**Results for crystals that contain magnesium: net spin moments per atom**

The following table gives calculated values for 10 crystals that contain magnesium: the net spin moments per atom, obtained with LAK in VASP. Before these calculations, the structures had been relaxed with PBE. The mean atomic mass is not a result of the calculations. It follows directly from the chemical formula.

| crystal | structure | mean atomic mass (u) | net moment per atom (μB) |
|---|---|---|---|
| Mg7V | I4/mmm | 27.63 | 0.00 |
| BaSrMgReO6 | F-43m | 53.15 | 0.10 |
| Mg2Zn2CoO5 | Imm2 | 31.83 | 0.30 |
| Li2MgMn3O8 | R-3m | 23.64 | 0.64 |
| CaMg4Mn | P-6m2 | 32.04 | 0.70 |
| MgMnGe | P4/nmm | 50.62 | 1.10 |
| MgMn6Al2GaAs3 | P-6m2 | 54.03 | 1.14 |
| MgMn6AlGa2As3 | P-6m2 | 57.32 | 1.15 |
| MgMn6Ga3As3 | P-6m2 | 60.61 | 1.16 |
| MgMn5Ir2 | Amm2 | 85.43 | 2.46 |

There is a general trend in the table. When the mean atomic mass is higher, the net spin moment per atom is in most cases larger as well. An exception can be seen in BaSrMgReO6 and Li2MgMn3O8. With a mean atomic mass of 53.15 u against 23.64 u, BaSrMgReO6 has the higher mean atomic mass, and still its net spin moment per atom is smaller: 0.10 μB against 0.64 μB for Li2MgMn3O8. Compare BaSrMgReO6 and MgMn6Al2GaAs3. With a mean atomic mass of 53.15 u and 54.03 u, they are almost alike in this respect, yet the net spin moment per atom is 0.10 μB for BaSrMgReO6 and 1.14 μB for MgMn6Al2GaAs3. No crystal in the table has a net spin moment per atom above that of MgMn5Ir2, which is 2.46 μB, and none has one below that of Mg7V, which is 0.00 μB.